## Table of surface energy and mean nearest-neighbour distance for films with (110) faces

Using SevenNet 0.13.0, the surface energy and mean nearest-neighbour distance of the 9 films with (110) faces collected in this table were computed with SevenNet-l3i5.

```
crystal,crystal structure,film,surface energy (J/m²),mean nearest-neighbour distance (Å)
Co(110),fcc,6.2 Å,2.744,2.382
W3Si4Ge2(110),C2/m,7.6 Å,1.932,2.523
AlCo(110),CsCl type,8.0 Å,1.805,2.419
CoSi2(110),fluorite,5.6 Å,1.680,2.314
GaP(110),zinc blende,5.8 Å,0.741,2.356
Ca2Ge3O8(110),C2/m,5.1 Å,0.720,1.861
Li2PtSb(110),F-43m,4.5 Å,0.458,2.607
AgGaS2(110),I-42d,6.0 Å,0.366,2.306
PbSe(110),rock salt,8.7 Å,0.228,2.885
```

At the upper end of the range of mean nearest-neighbour distance lies PbSe(110) with 2.885 Å, and at the lower end Ca2Ge3O8(110) with 1.861 Å. Comparing the mean nearest-neighbour distance with the surface energy across the table reveals no systematic trend. For Co(110) and GaP(110), the mean nearest-neighbour distance is nearly identical (2.382 Å and 2.356 Å), whereas the surface energy differs markedly (2.744 J/m² and 0.741 J/m²).